Crystals of four elements: elastic constant C33, effective hole mass and volume per atom

The table below gives the elastic constant C33, effective hole mass and volume per atom of 13 crystals of four elements, as calculated with PBEsol in VASP. The column of mean atomic mass is derived from the chemical formulae rather than from the calculations.

| crystal | C33 (GPa) | mean atomic mass (u) | hole mass (mₑ) | volume per atom (Å³) |
|---|---|---|---|---|
| AlB2PN2 (P3m1) | 524.35 | 17.9 | 0.37 | 9.51 |
| YTaSi2O8 (I-4m2) | 485.48 | 37.8 | 2.43 | 11.00 |
| LuMgNO (P4/mmm) | 373.43 | 57.3 | 0.23 | 11.78 |
| LaAlPbO4 (I4mm) | 223.14 | 62.4 | 0.63 | 12.77 |
| Sc2SnPbO6 (R3) | 196.55 | 51.2 | 2.44 | 12.97 |
| KYSn2O6 (P4/mmm) | 322.70 | 46.1 | 1.53 | 13.04 |
| YInCd2O5 (P6_3/mmc) | 185.35 | 56.5 | 1.69 | 15.08 |
| Li5GaTeN2 (P4/mmm) | 151.39 | 28.9 | 0.58 | 15.44 |
| K3NaTe2O6 (P-3) | 57.47 | 41.0 | 1.94 | 18.09 |
| Zn6TeSe3S2 (P3m1) | 123.64 | 68.4 | 0.25 | 22.21 |
| BeCd3SeS3 (R3m) | 109.71 | 65.2 | 0.32 | 22.85 |
| Al4Bi2SbAs (P-4m2) | 76.06 | 90.3 | 0.07 | 28.81 |
| Mg2ZnCd2Te5 (R3m) | 68.04 | 97.7 | 0.24 | 32.61 |

The highest elastic constant C33 in the table belongs to AlB2PN2 (524.35 GPa). The lowest is that of K3NaTe2O6 (57.47 GPa). Taken as a whole, the table shows a lower elastic constant C33 for crystals whose volume per atom is larger. Compare BeCd3SeS3 and K3NaTe2O6: the volume per atom is larger for BeCd3SeS3 (22.85 Å³ against 18.09 Å³), whereas the elastic constant C33 of BeCd3SeS3 is higher (109.71 GPa against 57.47 GPa). This does not follow the tendency.